## Rhenium-doped crystals, change in volume per atom, distance to the site's neighbours and maximum gap near the Fermi level

Below are change in volume per atom, distance to the site's neighbours and maximum gap near the Fermi level of 8 rhenium-doped crystals, calculated with r2SCAN using the unnamed plane-wave code.

```
crystal  crystal structure                      defect  change in volume (%)  mean distance to neighbours (Å)  max. gap near the Fermi level (eV)
SiO2              P4_2/mnm  Re-doped, cell of 48 atoms                 2.637                           1.9459                                 2.5
SiC                 P6_3mc  Re-doped, cell of 32 atoms                 2.194                           1.9965                                 1.1
SrTiO3              I4/mcm  Re-doped, cell of 40 atoms                 0.651                           1.9783                                 1.3
PbTiO3                P4mm  Re-doped, cell of 40 atoms                 0.051                           2.4545                                 0.8
AlAs           zinc blende  Re-doped, cell of 54 atoms                 0.034                           2.4165                                 0.6
LaNbO4              I4_1/a  Re-doped, cell of 48 atoms                -0.012                           1.8534                                 2.5
TaInO4                P2/c  Re-doped, cell of 24 atoms                -0.183                           1.9743                                 2.1
InP               wurtzite  Re-doped, cell of 36 atoms                -1.395                           2.3136                                 0.5
```

- Re-doped SiC and Re-doped TaInO4 have nearly the same distance to the site's neighbours (1.9965 Å, 1.9743 Å) but clearly different maximum gap near the Fermi level: 1.1 eV vs 2.1 eV.
- Crystals with a larger distance to the site's neighbours mostly have a smaller maximum gap near the Fermi level.
- Compare Re-doped PbTiO3 and Re-doped InP: the distance to the site's neighbours of Re-doped PbTiO3 is larger (2.4545 Å against 2.3136 Å), while its maximum gap near the Fermi level is larger (0.8 eV against 0.5 eV).
- The maximum gap near the Fermi level averages 1.8 eV over the 5 crystals that contain oxygen and 0.7 eV over the rest.